Calculated formation energy and band gap for crystals that contain bismuth

Listed below are 8 crystals that contain bismuth with their formation energy and band gap, as calculated with rev-vdW-DF2 in Quantum ESPRESSO. The column of mean atomic masses was obtained from the formulas, not from the calculations.

| crystal | structure | mean atomic mass (u) | formation energy (eV/atom) | band gap (eV) |
|---|---|---|---|---|
| GePbBi2 | R3m | 174.4 | 0.25 | 0.00 |
| Bi4SeS | P-3m1 | 157.8 | -0.19 | 0.00 |
| Bi2Te2Se | R3m | 150.4 | -0.27 | 0.39 |
| Pb4Bi4Te5Se5 | Pm | 149.9 | -0.37 | 0.51 |
| GeBi2Sb2Te7 | P3m1 | 135.6 | -0.16 | 0.25 |
| Pb4Bi2Te2S5 | R-3m | 127.9 | -0.54 | 0.37 |
| SiBiI | P3m1 | 121.3 | 0.12 | 0.00 |
| Sr2Bi2Se5 | P-3m1 | 109.8 | -1.14 | 0.60 |

A mean band gap of 0.38 eV was found for the 4 crystals that contain tellurium, compared with 0.15 eV for the remainder. The crystals with the larger band gap generally had the lower formation energy. The tendency did not hold for Bi2Te2Se and Pb4Bi2Te2S5. With a larger band gap (0.39 eV against 0.37 eV), Bi2Te2Se nevertheless had the higher formation energy of the two (-0.27 eV/atom against -0.54 eV/atom).